Computed formation energy, volume per atom and band gap of selected crystals that contain magnesium

We report calculated formation energy, volume per atom and band gap for 6 crystals that contain magnesium. Calculations used PBEsol in GPAW.

```
crystal     structure  formation energy (eV/atom)  volume per atom (Å³)  band gap (eV)
MgO             Pm-3n                       -2.57                 14.62           2.84
MgTiO3           Pnma                       -2.95                  9.84           2.47
Mg2ZnCdSe4         Cm                       -0.91                 25.57           1.38
MgF2           rutile                       -3.52                 11.00           6.93
MgGeN2          P-6m2                       -0.23                 11.01           0.00
LuMg2B6          Cmmm                       -0.34                  9.98           0.00
```

MgGeN2 has the highest formation energy in the table (-0.23 eV/atom), and MgF2 has the lowest formation energy (-3.52 eV/atom). A higher formation energy is mostly accompanied by a smaller band gap. For MgO and MgTiO3 the trend does not hold: MgO has the higher formation energy (-2.57 eV/atom, -2.95 eV/atom for MgTiO3), and its band gap of 2.84 eV is larger than the 2.47 eV of MgTiO3.